## Surface energy, density of states near the Fermi level, mean nearest-neighbour distance and work function of films that contain aluminium: calculated values

The table below lists the surface energy, density of states near the Fermi level, mean nearest-neighbour distance and work function of 9 films that contain aluminium, as they were calculated with LDA in CP2K.

<table>
<tr><th>crystal</th><th>crystal structure</th><th>film</th><th>surface energy (J/m²)</th><th>DOS within 0.2 eV of the Fermi level (states/eV per atom)</th><th>mean nearest-neighbour distance (Å)</th><th>work function (eV)</th></tr>
<tr><td>Ti2AlMo(110)</td><td>Heusler</td><td>4.4 Å</td><td>2.459</td><td>1.55</td><td>2.5525</td><td>4.476</td></tr>
<tr><td>ZrAl3(100)</td><td>I4/mmm</td><td>5.9 Å</td><td>2.007</td><td>0.66</td><td>2.7286</td><td>4.348</td></tr>
<tr><td>AlNi(11-20)</td><td>R-3m</td><td>8.1 Å</td><td>2.087</td><td>0.58</td><td>2.3936</td><td>4.360</td></tr>
<tr><td>YAl(110)</td><td>CsCl type</td><td>12.6 Å</td><td>1.386</td><td>0.51</td><td>3.0413</td><td>3.798</td></tr>
<tr><td>TiAl2(001)</td><td>I4_1/amd</td><td>17.9 Å</td><td>1.856</td><td>0.41</td><td>2.6780</td><td>4.416</td></tr>
<tr><td>Al4Cu(110)</td><td>Immm</td><td>9.0 Å</td><td>0.955</td><td>0.38</td><td>2.6435</td><td>4.066</td></tr>
<tr><td>Al3Ni(010)</td><td>C2/m</td><td>8.3 Å</td><td>1.332</td><td>0.37</td><td>2.4897</td><td>4.344</td></tr>
<tr><td>ZrAlC2(110)</td><td>P4/mmm</td><td>4.6 Å</td><td>1.350</td><td>0.36</td><td>2.1245</td><td>4.437</td></tr>
<tr><td>NaAlSi(100)</td><td>P4/nmm</td><td>6.2 Å</td><td>0.826</td><td>0.33</td><td>2.6734</td><td>3.942</td></tr>
</table>

The values of the density of states near the Fermi level spanned the range between NaAlSi(100), with 0.33 states/eV per atom, and Ti2AlMo(110), with 1.55 states/eV per atom. Crystals with a higher surface energy tended to have a higher density of states near the Fermi level as well. This did not hold for ZrAlC2(110) and Al4Cu(110). The surface energy of ZrAlC2(110) was higher (1.350 J/m² against 0.955 J/m²), while its density of states near the Fermi level was lower (0.36 states/eV per atom against 0.38 states/eV per atom).